The table summarizes the effective electron mass and effective hole mass computed for 9 crystals of space group Cm, using the PBEsol method as implemented in SIESTA. Structural relaxation was performed separately, using PBE, before the properties were computed. The mean atomic mass column is determined by the formula of each crystal, not by the calculations.

```
crystal     electron mass (mₑ)  mean atomic mass (u)  hole mass (mₑ)
Al3BN4                    0.46                  18.5           0.782
Al3InP4                   0.39                  40.0           0.376
Al3BP4                    0.32                  27.0           0.399
Al2GaInP4                 0.23                  45.3           0.322
Al3Ga4InN8                0.19                  36.7           0.633
Al6Ga2P7N                 0.18                  33.3           0.482
Al3BAs4                   0.14                  48.9           0.211
Ga3InP4                   0.11                  56.0           0.200
AlIn5As3P3                0.03                  76.6           0.067
```

The largest effective electron mass is found for Al3BN4 (0.46 mₑ), the smallest for AlIn5As3P3 (0.03 mₑ). Crystals with a higher mean atomic mass tend to show a smaller effective electron mass. An exception is provided by Al3InP4 and Al6Ga2P7N: Al3InP4 has the higher mean atomic mass (40.0 u against 33.3 u), yet its effective electron mass is larger (0.39 mₑ against 0.18 mₑ). The 3 crystals that contain boron show a mean effective electron mass of 0.31 mₑ, compared with 0.19 mₑ for the remaining ones.